The following table holds band gaps of 9 crystals of space group Cm, as computed with HSE06 in VASP. The structures come from an earlier relaxation with r2SCAN, a different method from the one used here. Mean atomic mass needs no calculation. The formula fixes it.

```
crystal	band gap (eV)	mean atomic mass (u)
Sc3AlIn2N6	2.5	40
MgSnS3	1.8	48
YScAl4N6	3.8	27
In2AsP	0.9	84
ZrSi5Ge6	0.2	56
ZnHgSe2	0.9	106
YScAlN3	1.4	34
AlGa2InP3N	0.7	49
Al2GaSb2P	1.4	66
```

The table shows the mean atomic mass mostly running against the band gap: larger band gap, lower mean atomic mass. Not every pair follows the pattern. For ZnHgSe2 and ZrSi5Ge6, the band gaps are 0.9 eV and 0.2 eV, so ZnHgSe2 has the larger band gap, yet the mean atomic masses are 106 u and 56 u, and the mean atomic mass of ZnHgSe2 is the higher one.

The band gap is largest for YScAl4N6 (3.8 eV) and smallest for ZrSi5Ge6 (0.2 eV). The 3 crystals that contain scandium have a mean band gap of 2.6 eV. The others average 1.0 eV.